### Density and lattice parameter a of crystals with the fluorite structure: calculated values

Listed below are 11 crystals with the fluorite structure with their density and lattice parameter a. These are calculated values, obtained with CHGNet 0.3.0 in the chgnet package.

```
crystal,density (g/cm³),a (Å)
HfO2,10.7,5.072
PtSn2,10.4,6.517
AuSn2,9.1,6.816
HgF2,8.9,5.633
PbF2,7.5,6.002
TbH2,7.5,5.235
CeO2,7.0,5.466
GaSn2,6.2,6.910
BaF2,4.7,6.271
TiF2,4.1,5.190
CaCl2,2.4,6.754
```

At 6.910 Å, the lattice parameter a of GaSn2 is the largest in the table. That of HfO2, at 5.072 Å, is the smallest. I see no clear relation between the lattice parameter a and the density in this table. Of the crystals in the table, 3 contain tin. Their mean lattice parameter a is 6.748 Å, while that of the others is 5.703 Å. For TbH2 and TiF2, the lattice parameter a hardly differs (5.235 Å against 5.190 Å), while the density differs clearly (7.5 g/cm³ against 4.1 g/cm³).